Density and volume per atom of crystals of space group R-3m

The table lists the density and volume per atom of 10 crystals of space group R-3m, calculated with PBE in VASP 6.6.1. The mean atomic mass in the table follows from the formula rather than from the calculations.

```
crystal   mean atomic mass (u)  density (g/cm³)  volume per atom (Å³)
Al2BN3                      18             2.50                  11.8
Zr2C                        65             6.22                  17.3
Zr2Zn2N3                    51             6.84                  12.3
NaGa2F3                     37             3.51                  17.3
SrZr2O3                     53             3.68                  23.9
Si2F                        25             3.25                  12.8
HgSe2                      120             8.13                  24.4
VMo3S8                      50             3.74                  22.0
Tl3F2                      130             9.14                  23.7
Al2Si3N                     25             2.93                  14.4
```

The smallest volume per atom belongs to Al2BN3 (11.8 Å³), the largest volume per atom to HgSe2 (24.4 Å³). Crystals with a higher mean atomic mass mostly have a larger volume per atom as well. Zr2Zn2N3 runs against this tendency: its mean atomic mass is higher than that of NaGa2F3 (51 u against 37 u), yet its volume per atom is smaller (12.3 Å³ against 17.3 Å³). A similar mean atomic mass, 51 u for Zr2Zn2N3 and 50 u for VMo3S8, does not bring a similar volume per atom. The values are 12.3 Å³ and 22.0 Å³.